The following table gives the distance to the site's neighbours and density of states near the Fermi level for 11 point defects in crystals that contain tantalum. The values are results of r2SCAN calculations run in VASP 6.6.1.

| crystal | crystal structure | defect | mean distance to neighbours (Å) | DOS within 0.4 eV of the Fermi level (states/eV per atom) |
|---|---|---|---|---|
| BaTaO3 | cubic perovskite | 25% Nb | 2.08 | 0.24 |
| TaMoN | P4/nmm | C-doped, cell of 24 atoms | 2.19 | 0.25 |
| TiTaSi4 | F222 | 25% Sc | 2.73 | 0.26 |
| Hf2Ta2CN3 | P-6m2 | W-doped, cell of 32 atoms | 2.28 | 0.30 |
| TaMoCN | P3m1 | 12.5% B | 2.24 | 0.33 |
| TaNbC | P3m1 | 25% V | 2.09 | 0.34 |
| TaWMoP3 | Amm2 | 16.7% C | 2.37 | 0.36 |
| Ta5Ge3 | I4/mcm | 8.33% As | 2.80 | 0.37 |
| TaVC | P-3m1 | Zr-doped, cell of 24 atoms | 2.23 | 0.44 |
| TaWMo2 | P2/m | 12.5% Ti | 2.78 | 0.47 |
| Ta | bcc | 12.5% Mn | 2.82 | 1.13 |

- The highest density of states near the Fermi level in the table belongs to Ta with 12.5% Mn (1.13 states/eV per atom), whereas the lowest density of states near the Fermi level is found for BaTaO3 with 25% Nb (0.24 states/eV per atom).
- In general, the density of states near the Fermi level is higher where the distance to the site's neighbours is larger.
- Against this tendency, TiTaSi4 with 25% Sc has a larger distance to the site's neighbours than Zr-doped TaVC (2.73 Å and 2.23 Å) but a lower density of states near the Fermi level (0.26 states/eV per atom and 0.44 states/eV per atom).
- With a distance to the site's neighbours of 2.80 Å, Ta5Ge3 with 8.33% As is nearly matched by Ta with 12.5% Mn (2.82 Å) in this respect, yet the density of states near the Fermi level differs markedly, being 0.37 states/eV per atom for Ta5Ge3 with 8.33% As and 1.13 states/eV per atom for Ta with 12.5% Mn.